### Worked example: density of states near the Fermi level and maximum atomic spin moment of point defects in crystals that contain cobalt

The table below lists the density of states near the Fermi level and maximum atomic spin moment of 8 point defects in crystals that contain cobalt, all calculated with r2SCAN in VASP 6.6.1. Before these calculations, the structures were relaxed with PBEsol, a different method.

```
crystal,crystal structure,defect,DOS within 0.4 eV of the Fermi level (states/eV per atom),max. spin moment of an atom (μB)
CoNi,WC type,"Au-doped, cell of 36 atoms",1.0,1.89
CoSi,CsCl type,6.25% In,0.5,0.88
ZrCo2,cubic Laves,"Co-on-Zr antisite, cell of 24 atoms",0.9,1.75
Al7Co,P-6m2,"Ni-doped, cell of 32 atoms",0.4,0.82
TiAlCo2,Heusler,"Ni-doped, cell of 32 atoms",0.3,0.90
TiAlCo4,F-43m,"Pb-doped, cell of 24 atoms",1.0,1.49
ZrCoNiSi2,I-4m2,"Hf-doped, cell of 25 atoms",0.4,0.88
YCo4B,P6/mmm,"Hf-doped, cell of 36 atoms",0.8,1.76
```

Of all the crystals in the table, Au-doped CoNi has the largest maximum atomic spin moment, 1.89 μB, and Ni-doped Al7Co the smallest, 0.82 μB. Broadly speaking, the crystals with a higher density of states near the Fermi level are also those with a larger maximum atomic spin moment, though the link is a tendency rather than a rule. Pb-doped TiAlCo4 and Hf-doped YCo4B go against this tendency. Pb-doped TiAlCo4 has the higher density of states near the Fermi level (1.0 states/eV per atom against 0.8 states/eV per atom), yet its maximum atomic spin moment is smaller: 1.49 μB against 1.76 μB.